For each of 11 films that contain antimony, the work function, mean nearest-neighbour distance and density of states near the Fermi level given in the table were obtained from LDA calculations carried out with CP2K.

| crystal | crystal structure | film | work function (eV) | mean nearest-neighbour distance (Å) | DOS within 0.2 eV of the Fermi level (states/eV per atom) |
|---|---|---|---|---|---|
| CoSbS(100) | Pmn2_1 | 9.1 Å | 4.949 | 2.2219 | 0.72 |
| Ga2BSb2As(100) | Imm2 | 5.9 Å | 4.873 | 2.2613 | 0.23 |
| Ni3Sn2Sb2(001) | C2/m | 5.1 Å | 4.457 | 2.4791 | 0.58 |
| NiCuSb2(10-10) | P-3m1 | 10.5 Å | 4.646 | 2.5007 | 0.46 |
| AlSb2As3(001) | – | 8 Å, Sb at the surface | 4.636 | 2.5711 | 0.40 |
| GeSb(001) | rock salt | 5.7 Å | 4.786 | 2.6905 | 0.37 |
| GeSb2Te2Se2(10-11) | R-3m | 3.5 Å | 4.991 | 2.7356 | 0.46 |
| ZrGeSb(101) | P4/nmm | 6.9 Å | 4.844 | 2.7521 | 0.44 |
| In2SbP(100) | – | 12 Å, P at the surface | 4.727 | 2.7992 | 0.51 |
| InSb(100) | – | 12 Å, Sb at the surface | 4.634 | 3.0023 | 0.37 |
| SnSb2(111) | – | 8 Å, Sb at the surface | 4.799 | 3.2706 | 0.66 |

Taken across the table, work function and density of states near the Fermi level vary without any evident pattern between them.